## Palladium-doped crystals: calculated distance to the site's neighbours and change in volume per atom

Listed below are 6 palladium-doped crystals with their distance to the site's neighbours and change in volume per atom, all calculated with PET-MAD-S 1.6 in UPET.

| crystal | crystal structure | defect | mean distance to neighbours (Å) | change in volume (%) |
|---|---|---|---|---|
| CuAu3 | P4/mmm | Pd-doped, +1.5% biaxial strain in the (001) plane, cell of 32 atoms | 2.822 | −0.5 |
| Mo | bcc | Pd-doped, cell of 32 atoms | 2.780 | −0.4 |
| Ti2NiPtSi2 | Pmn2_1 | Pd-doped, cell of 24 atoms | 2.707 | −0.1 |
| Cu3Pt | Cu3Au type | Pd-doped, cell of 32 atoms | 2.605 | −0.1 |
| Al4CoNiRu2 | R-3m | Pd-doped, cell of 32 atoms | 2.565 | 0.5 |
| Ni3PtSi8 | P4/mmm | Pd-doped, cell of 24 atoms | 2.459 | 3.1 |

In general, a larger change in volume per atom goes with a smaller distance to the site's neighbours in this table. Averaged over the 3 crystals that contain nickel, the change in volume per atom is 1.2 %. For the rest, it is −0.3 %.